### Computed work function, maximum atomic spin moment and density of states near the Fermi level of films with (111) faces

For 9 films with (111) faces, the work function, maximum atomic spin moment and density of states near the Fermi level listed in the table are results of calculations carried out with SIESTA at the LDA level. The geometries entering these calculations stem from an earlier relaxation with PBE.

```
crystal,crystal structure,film,work function (eV),max. spin moment of an atom (μB),DOS within 0.2 eV of the Fermi level (states/eV per atom)
Ni3Pt(111),Cu3Au type,6.3 Å,5.32,0.8,1.997
Ni(111),fcc,8.1 Å,5.14,0.7,1.905
NiPt3(111),Cu3Au type,9.0 Å,5.78,0.8,1.818
VAg3(111),Cu3Au type,4.8 Å,4.60,3.0,1.207
Fe(111),bcc,6.5 Å,3.89,3.0,1.203
FeNi3(111),Cu3Au type,6.1 Å,5.07,3.0,1.025
GaFe3(111),–,"8 Å, Fe at the surface",4.89,2.5,0.971
Ga2Fe3Ni3(111),–,"8 Å, Ni at the surface",4.85,2.4,0.861
Ga2Fe3Pt3(111),–,"8 Å, Pt at the surface",5.13,2.6,0.778
```

A similar work function does not guarantee a similar maximum atomic spin moment: Ni(111) and FeNi3(111), with 5.14 eV and 5.07 eV, have maximum atomic spin moments of 0.7 μB and 3.0 μB. Taken together, the entries show the maximum atomic spin moment falling as the work function grows in most cases, so that a larger work function mostly goes with a smaller maximum atomic spin moment. One departure from the trend concerns FeNi3(111) and Ga2Fe3Ni3(111). Although the work function of FeNi3(111) is larger, at 5.07 eV compared with 4.85 eV, its maximum atomic spin moment is larger, 3.0 μB against 2.4 μB. Those 5 crystals in the table that contain iron show a mean maximum atomic spin moment of 2.7 μB, the rest one of 1.3 μB.